For 6 crystals of the WC type I calculated the lattice parameter c and density with r2SCAN+D3(BJ)-ATM, using the unnamed plane-wave code, and the following table sets out the results.

| crystal | c (Å) | density (g/cm³) |
|---|---|---|
| MoP | 3.1752 | 7.38 |
| TiTe | 3.6253 | 6.97 |
| ZrTe | 3.8608 | 7.59 |
| LuTe | 3.9571 | 9.22 |
| HfAl | 4.8221 | 8.88 |
| LuSc | 5.2834 | 6.88 |

I can make out no clear relation between lattice parameter c and density in this table. At one end of the range in density stands LuTe with 9.22 g/cm³, at the other LuSc with 6.88 g/cm³.